This page collects the mean nearest-neighbour distance and effective hole mass of 16 crystals of three elements, as calculated with r2SCAN+D3(BJ) in VASP.

| crystal | mean nearest-neighbour distance (Å) | hole mass (mₑ) |
|---|---|---|
| In2TeSe (P-6m2) | 2.7393 | 0.145 |
| ZrHf4Se10 (C2/m) | 2.6624 | 0.549 |
| GaAlSb2 (Cm) | 2.6470 | 0.164 |
| Sn2Se3S (P2_1/m) | 2.6402 | 0.449 |
| Sb4Se3S3 (P2_1/m) | 2.5636 | 0.833 |
| ZrHfS4 (C2/m) | 2.5419 | 0.789 |
| WMo2Se6 (Cm) | 2.5256 | 0.859 |
| Ga2TeSe (P-6m2) | 2.4952 | 0.219 |
| W3Se5S (Cm) | 2.4739 | 0.792 |
| Zr2PtS6 (P-31m) | 2.4571 | 1.064 |
| WSeS (Pm) | 2.4458 | 0.732 |
| Ga4Se3S (P3m1) | 2.4192 | 0.357 |
| WMo3S8 (Pmm2) | 2.4001 | 0.708 |
| Ga8Se5S3 (Cm) | 2.3843 | 0.388 |
| W4Se5O3 (Cm) | 2.2405 | 0.751 |
| Si2SnC3 (P3m1) | 1.9091 | 0.492 |

In this set, In2TeSe has the smallest effective hole mass, at 0.145 mₑ, and Zr2PtS6 the largest effective hole mass, at 1.064 mₑ. There is no clear trend linking the effective hole mass to the mean nearest-neighbour distance in this set. The mean effective hole mass is 0.282 mₑ for the 4 crystals that contain gallium and 0.680 mₑ for all the others.